Using VASP with r2SCAN, we calculated the gap between filled and empty levels and maximum atomic spin moment of 18 bismuth-doped crystals. The results are tabulated here. Crystal structures were relaxed beforehand with PBE.

| crystal | crystal structure | defect | gap between filled and empty levels (eV) | max. spin moment of an atom (μB) |
|---|---|---|---|---|
| PbIF | – | Bi-doped, sheet, cell of 24 atoms | 1.287 | 0.596 |
| KMgF3 | cubic perovskite | Bi-doped, cell of 35 atoms | 0.000 | 0.528 |
| MgTe | zinc blende | Bi-doped, cell of 32 atoms | 0.000 | 0.410 |
| S | P3_221 | Bi-doped, cell of 27 atoms | 1.122 | 0.394 |
| Cd5HgTe4Se2 | P3m1 | Bi-doped, cell of 36 atoms | 0.000 | 0.341 |
| MgCdS2 | R3m | Bi-doped, cell of 28 atoms | 0.000 | 0.291 |
| ZrHfSi2O8 | I-4m2 | Bi-doped, cell of 36 atoms | 0.960 | 0.282 |
| Si3N4 | P31c | Bi-doped, cell of 28 atoms | 0.661 | 0.253 |
| Mg2SiGeN4 | Pc | Bi-doped, cell of 32 atoms | 0.533 | 0.239 |
| SiGeSnN4 | Pm | Bi-doped, cell of 28 atoms | 0.000 | 0.174 |
| ZrHfGe2O8 | I-4 | Bi-doped, cell of 24 atoms | 0.174 | 0.172 |
| HfO2 | P2_1/c | Bi-doped, cell of 24 atoms | 0.264 | 0.163 |
| Si3Ge3N8 | C2 | Bi-doped, cell of 28 atoms | 0.158 | 0.163 |
| ZrHfO4 | P-4m2 | Bi-doped, cell of 24 atoms | 0.414 | 0.162 |
| CdPtF6 | R-3 | Bi-doped, cell of 32 atoms | 0.347 | 0.157 |
| Ge3N4 | I-43d | Bi-doped, cell of 28 atoms | 0.000 | 0.144 |
| SiGe5N8 | I-4 | Bi-doped, cell of 28 atoms | 0.000 | 0.141 |
| SnPb2O4 | P4_2/mbc | Bi-doped, cell of 28 atoms | 0.049 | 0.132 |

Maximum atomic spin moments range from 0.132 μB for Bi-doped SnPb2O4 to 0.596 μB for Bi-doped PbIF. In this set, gap between filled and empty levels and maximum atomic spin moment appear unrelated. Crystals that contain fluorine (3 in total) have a mean maximum atomic spin moment of 0.427 μB, against 0.231 μB for the others.